The table lists the lattice parameter b, volume per atom and lattice parameter c of 8 crystals of space group Pmm2 that contain selenium, calculated with optB88-vdW in CP2K. Unlike the other columns, the mean atomic mass follows directly from the formula.

| crystal | b (Å) | mean atomic mass (u) | volume per atom (Å³) | c (Å) |
|---|---|---|---|---|
| WMo3Se8 | 13.2605 | 92 | 21.43 | 5.7962 |
| ReMo3Se8 | 13.2368 | 92 | 21.32 | 5.8042 |
| TaW2MoSe8 | 13.2093 | 106 | 21.83 | 5.8628 |
| TaNbWMoSe8 | 13.2087 | 99 | 22.32 | 5.9316 |
| Nb2WMoSe8 | 13.2036 | 91 | 22.34 | 5.9300 |
| TaNbMo2Se8 | 13.1944 | 91 | 22.36 | 5.9399 |
| VMo3Se8 | 13.1174 | 81 | 21.33 | 5.8179 |
| TiWMo2Se8 | 13.1098 | 88 | 21.67 | 5.8790 |

TiWMo2Se8 shows the smallest lattice parameter b, 13.1098 Å, and WMo3Se8 the largest, 13.2605 Å. Crystals with a higher mean atomic mass mostly have a larger lattice parameter b as well. TaW2MoSe8 breaks the pattern relative to WMo3Se8. Its mean atomic mass is higher (106 u against 92 u), and still its lattice parameter b is smaller (13.2093 Å against 13.2605 Å).